## Calculated minimum direct gap and ionisation energy of films with (110) faces

The minimum direct gap and ionisation energy of 6 films with (110) faces were obtained from HISS calculations run in the unnamed code, and the results are tabulated here. Before these calculations, all structures had been relaxed with HSE06.

| crystal | crystal structure | film | minimum direct gap (eV) | ionisation energy (eV) |
|---|---|---|---|---|
| ZrO2(110) | P2_1/c | 10.9 Å | 6.0 | 7.4 |
| ZnCN2(110) | I-42d | 15.5 Å | 5.5 | 7.4 |
| HfO2(110) | Pca2_1 | 10.9 Å | 6.0 | 7.2 |
| Cu2SiS3(110) | Cmc2_1 | 5.4 Å | 2.9 | 6.5 |
| La2SeNF(110) | C2/m | 15.1 Å | 3.4 | 5.2 |
| In2GeTe(110) | I-42d | 6.8 Å | 1.2 | 5.1 |

In most cases, a higher ionisation energy went with a larger minimum direct gap. The tendency did not hold for ZnCN2(110) and HfO2(110). ZnCN2(110) had an ionisation energy of 7.4 eV and a minimum direct gap of 5.5 eV, while HfO2(110) had 7.2 eV and 6.0 eV, so the higher ionisation energy came with the smaller minimum direct gap.